For 11 crystals that contain oxygen, we calculated the elastic constant C44, mean nearest-neighbour distance and transverse speed of sound with CHGNet 0.3.0 in the chgnet package, and the results are collected below.

| crystal | C44 (GPa) | mean nearest-neighbour distance (Å) | transverse speed of sound (km/s) |
|---|---|---|---|
| Cs3ScV2O8 (P-3m1) | 11 | 2.0714 | 1.96 |
| K2La2V3O10 (I4/mmm) | 18 | 2.0675 | 2.38 |
| CsK2ScV2O8 (P-3m1) | 20 | 2.0136 | 2.59 |
| Cd5CoO6 (P3m1) | 22 | 2.1622 | 1.91 |
| Sc2FeRuO6 (R3) | 36 | 2.0431 | 2.61 |
| WO3 (P4/nmm) | 47 | 1.8833 | 3.47 |
| WMoO6 (P4/mmm) | 49 | 1.9248 | 4.15 |
| Lu2O3 (R-3) | 52 | 2.1778 | 2.64 |
| SrSnO3 (cubic perovskite) | 57 | 2.2277 | 3.37 |
| MnIn2FeO6 (P-6m2) | 60 | 2.0288 | 2.89 |
| Al2O3 (R-3c) | 101 | 1.8756 | 5.47 |

- Of all the entries, Al2O3 comes out with the highest elastic constant C44 (101 GPa) and Cs3ScV2O8 with the lowest elastic constant C44 (11 GPa).
- There is a general tendency here: where the transverse speed of sound is higher, the elastic constant C44 is usually higher as well.
- Comparing WMoO6 and MnIn2FeO6 shows an exception. The transverse speed of sound is higher for WMoO6 (4.15 km/s) than for MnIn2FeO6 (2.89 km/s). The elastic constant C44, however, is lower for WMoO6 (49 GPa) than for MnIn2FeO6 (60 GPa).
- The same happens with K2La2V3O10 and Cd5CoO6: K2La2V3O10 has the higher transverse speed of sound (2.38 km/s vs 1.91 km/s), while its elastic constant C44 (18 GPa) is lower than that of Cd5CoO6 (22 GPa).
- The mean elastic constant C44 is 16 GPa for the 3 crystals that contain vanadium and 53 GPa for all the others.